**Table of band gap, mean nearest-neighbour distance and elastic constant C44 for crystals that contain phosphorus**

The table lists the band gap, mean nearest-neighbour distance and elastic constant C44 of 7 crystals that contain phosphorus, calculated with vdW-DF-cx in SIESTA. The mean atomic mass is not a calculated result but follows from the formula.

```
crystal        structure  band gap (eV)  mean atomic mass (u)  mean nearest-neighbour distance (Å)  C44 (GPa)
Mg2PI                R3m           1.15                    52                               2.5771        3.3
Mg2PBr               R3m           0.49                    40                               2.5271        6.4
Ni2PI              P-6m2           0.00                    69                               2.4404        9.6
In2SbP             P-4m2           0.00                    96                               2.6695       29.0
Al3CuP2Te2         P-4m2           0.63                    58                               2.4723       37.4
Rh2P        antifluorite           0.00                    79                               2.3898       52.1
Ta2VP3               P-6           0.00                    84                               2.4113       72.8
```

Elastic constant C44 and mean nearest-neighbour distance mostly run opposite: a higher elastic constant C44 usually comes with a smaller mean nearest-neighbour distance. In2SbP and Mg2PBr are an exception. With 29.0 GPa against 6.4 GPa, In2SbP has the higher elastic constant C44, yet its mean nearest-neighbour distance of 2.6695 Å is larger than the 2.5271 Å of Mg2PBr. Ta2VP3 tops the table in elastic constant C44 with 72.8 GPa, while Mg2PI is at the bottom with 3.3 GPa.